The table lists minimum direct gap and mean nearest-neighbour distance for 11 crystals of three elements, calculated with r2SCAN+rVV10 in VASP. Unlike the other columns, mean atomic mass is fixed by the formula.

| crystal | structure | minimum direct gap (eV) | mean atomic mass (u) | mean nearest-neighbour distance (Å) |
|---|---|---|---|---|
| AlHO2 | Pmn2_1 | 6.98 | 15.00 | 1.3545 |
| Al2AsP | P-4m2 | 1.73 | 39.96 | 2.4021 |
| YGaO3 | Pnma | 4.80 | 41.33 | 2.0294 |
| ZrSnS4 | P-3m1 | 1.92 | 56.36 | 2.5691 |
| PbTiO3 | P4mm | 2.42 | 60.61 | 2.0110 |
| GeSnSe4 | P-3m1 | 0.66 | 84.54 | 2.6414 |
| W2SeS3 | P3m1 | 1.49 | 90.47 | 2.4270 |
| HgGeS | P3m1 | 1.55 | 101.76 | 2.7482 |
| GaInTe2 | P-6m2 | 0.81 | 109.94 | 2.6833 |
| Ge2Bi2Te5 | P-3m1 | 0.79 | 133.47 | 3.0131 |
| IrTe6I3 | R-3c | 0.99 | 133.85 | 2.8081 |

In most pairs of crystals, the one with the larger mean nearest-neighbour distance has the smaller minimum direct gap. An exception: IrTe6I3 has a larger mean nearest-neighbour distance than GeSnSe4 (2.8081 Å, 2.6414 Å), while its minimum direct gap of 0.99 eV is larger than the 0.66 eV of GeSnSe4. Minimum direct gap ranges from 0.66 eV for GeSnSe4 to 6.98 eV for AlHO2.